I ran PBEsol calculations in VASP on 10 point defects in crystals that contain yttrium to get their density of states near the Fermi level, distance to the site's neighbours and change in volume per atom. The table gives the results.

| crystal | crystal structure | defect | DOS within 0.4 eV of the Fermi level (states/eV per atom) | mean distance to neighbours (Å) | change in volume (%) |
|---|---|---|---|---|---|
| YIn3N4 | Pmmm | 8.33% Pb | 0.080 | 2.4018 | 1.78 |
| Y2Zn17 | R-3m | 5.88% Ni | 0.353 | 2.7603 | -1.41 |
| TbYNi4 | F-43m | 25% Ag | 1.465 | 2.5746 | 10.06 |
| YB6 | Pm-3m | 4.17% C | 0.128 | 1.6452 | -0.66 |
| YCo5 | P6/mmm | 10% Ni | 1.437 | 2.3953 | -0.15 |
| Y3Pd4 | R-3 | Ag-doped, cell of 28 atoms | 0.553 | 2.9800 | 0.62 |
| YNi5 | P6/mmm | Hf-doped, cell of 36 atoms | 1.194 | 2.9346 | -1.04 |
| LiYCu4 | F-43m | Fe-doped, cell of 24 atoms | 0.582 | 2.4628 | -0.26 |
| YB2C2 | P4/mbm | La-doped, cell of 40 atoms | 0.173 | 2.7498 | 1.85 |
| YCu | CsCl type | Cd-doped, cell of 32 atoms | 0.717 | 3.0721 | 1.50 |

As far as I can tell, the density of states near the Fermi level and the distance to the site's neighbours vary independently in this table.